**Table of calculated volume per atom and band gap: crystals of space group P-4m2**

Listed below are 15 crystals of space group P-4m2 together with their volume per atom and band gap. Each value comes from a calculation with r2SCAN+D4 in the unnamed plane-wave code.

| crystal | volume per atom (Å³) | band gap (eV) |
|---|---|---|
| In2SbAs | 31.47 | 0.00 |
| CdHg3Te4 | 35.02 | 0.00 |
| In2O3 | 13.96 | 0.00 |
| AlGa2AsN4 | 12.00 | 0.00 |
| Ga2SbAs | 25.40 | 0.32 |
| GaInAs2 | 25.23 | 0.37 |
| GaInN2 | 13.24 | 0.68 |
| CuAgBr2 | 25.73 | 0.76 |
| ZnCdSe2 | 24.08 | 1.37 |
| GaAlAs2 | 22.58 | 1.50 |
| Bi2SBr2O | 23.61 | 1.54 |
| InAlN2 | 12.68 | 1.57 |
| Bi2SI2O | 27.63 | 1.59 |
| Bi2SCl2O | 21.74 | 1.60 |
| CdZnS2 | 22.06 | 1.96 |

In this table, the volume per atom and the band gap show no clear relation to each other. The series Bi2SCl2O 21.74 Å³, Bi2SBr2O 23.61 Å³, Bi2SI2O 27.63 Å³ replaces one element by the next one down its group. The volume per atom increases at every step.